**Calculated formation energy and density of states near the Fermi level of crystals that contain manganese**

The table lists the formation energy and density of states near the Fermi level of 18 crystals that contain manganese, calculated with PBEsol in the unnamed code. The column for mean atomic mass is derived from the formula, not from the calculations.

```
crystal             formation energy (eV/atom)  DOS within 0.2 eV of the Fermi level (states/eV per atom)  mean atomic mass (u)
Mn3Au2PtSb3 (P3m1)                       −0.02                                                      0.307                   124
MnCo5Pd2 (I4/mmm)                         0.08                                                      1.109                    70
MnCo (Pmmn)                               0.02                                                      1.528                    57
Mn2ZnNi (P4/mmm)                          0.09                                                      0.587                    58
MnFeNi5Pt (Immm)                         −0.12                                                      0.784                    75
HfMnCo (Imma)                            −0.34                                                      1.124                    97
MnCoRuSi (F-43m)                         −0.41                                                      0.529                    61
Mn2Ni3Pt3 (P4mm)                         −0.19                                                      1.002                   109
NbMnB2 (Amm2)                            −0.58                                                      0.598                    42
BaMn2Al2 (I4/mmm)                         0.26                                                      1.317                    60
MnNi2Ge (Heusler)                        −0.23                                                      0.676                    61
MnCu2N2 (P-3m1)                           0.17                                                      0.280                    42
BaMn2In2 (I4/mmm)                         0.20                                                      1.076                    95
MnCo (WC type)                           −0.03                                                      1.289                    57
MnAl2B6 (R-3m)                           −0.13                                                      0.344                    19
MnCrAs2 (Pnnm)                           −0.19                                                      0.637                    64
MnFe4Pt5 (P2/m)                          −0.20                                                      0.767                   125
Mn3In2Re3C2 (Pmmm)                        0.20                                                      0.828                    98
```

The data give no clear sign that the density of states near the Fermi level depends on the formation energy. Of all crystals listed, MnCo (Pmmn) has the highest density of states near the Fermi level (1.528 states/eV per atom), while MnCu2N2 has the lowest density of states near the Fermi level (0.280 states/eV per atom).